For 10 crystals of space group Cc, the minimum direct gaps were calculated with PBE0@PBE, using GPAW 26.7.0, and the results are collected in the table. Structural relaxation was not part of these runs. It had been done before, with PBEsol. The mean atomic mass is given for reference and is obtained from the formula alone.

| crystal | minimum direct gap (eV) | mean atomic mass (u) |
|---|---|---|
| GeCO4 | 7.33 | 24.8 |
| HfSi2N4 | 4.03 | 41.5 |
| ZnSiS3 | 4.31 | 37.9 |
| BaGa2O4 | 5.50 | 48.7 |
| Au2GeS3 | 1.37 | 93.8 |
| Si2CSO | 4.57 | 23.2 |
| Al2Te3 | 2.76 | 87.4 |
| SnCO4 | 4.98 | 32.5 |
| Al2S3 | 4.78 | 30.0 |
| Ga2Se3 | 2.67 | 75.3 |

In most pairs of crystals, the one with the larger minimum direct gap has the lower mean atomic mass. Compare BaGa2O4 with Si2CSO: although BaGa2O4 has the larger minimum direct gap, 5.50 eV as opposed to 4.57 eV, its mean atomic mass (48.7 u) is higher than that of Si2CSO (23.2 u).